## Calculated ionisation energy, electron affinity, band gap and surface energy for films that contain gold

This table records the calculated ionisation energy, electron affinity, band gap and surface energy for 14 films that contain gold. All calculations were done with PBE in Quantum ESPRESSO 7.5.

| crystal | crystal structure | film | ionisation energy (eV) | electron affinity (eV) | band gap (eV) | surface energy (J/m²) |
|---|---|---|---|---|---|---|
| KNa2AuO2(001) | Pnnm | 7.9 Å | 3.0 | 1.838 | 1.163 | 0.6 |
| CsRbAu2Se2(010) | Amm2 | 3.6 Å | 3.8 | 2.527 | 1.310 | 0.2 |
| InAu2BiSb2(11-20) | R3m | 4.6 Å | 4.5 | 4.008 | 0.502 | 0.2 |
| AlAuO2(11-20) | P6_3/mmc | 5.9 Å | 5.3 | 4.125 | 1.130 | 1.0 |
| AuPS4(100) | I-4 | 16.4 Å | 5.7 | 5.433 | 0.246 | -0.3 |
| Na2Au2TeSe(010) | Amm2 | 4.7 Å | 3.8 | 3.111 | 0.672 | 0.2 |
| Au4N3F3(100) | C2 | 9.0 Å | 6.1 | 5.774 | 0.283 | 0.5 |
| SrAuBi(11-20) | P6_3/mmc | 9.8 Å | 3.8 | 3.515 | 0.321 | 0.5 |
| Au2O3(010) | Fdd2 | 13.0 Å | 6.5 | 6.314 | 0.226 | 1.1 |
| InAuTe2(11-20) | R3m | 6.9 Å | 4.8 | 4.340 | 0.414 | 0.2 |
| Au2S3(010) | Fdd2 | 10.8 Å | 5.2 | 4.892 | 0.296 | 0.3 |
| Cd2AgAuSb2(11-20) | R3m | 4.7 Å | 4.8 | 3.596 | 1.240 | 0.3 |
| RbAu(110) | CsCl type | 17.8 Å | 3.5 | 2.769 | 0.730 | 0.1 |
| InAuSb2(11-20) | R3m | 6.8 Å | 4.2 | 4.026 | 0.208 | 0.2 |

On the whole, the electron affinity was larger where the ionisation energy was higher, although the tendency was not strict. Cd2AgAuSb2(11-20) did not follow this tendency. Its ionisation energy was higher than that of InAuSb2(11-20) (4.8 eV against 4.2 eV), yet its electron affinity was smaller, at 3.596 eV against 4.026 eV. In this set, the electron affinity was largest for Au2O3(010), with 6.314 eV, and smallest for KNa2AuO2(001), with 1.838 eV.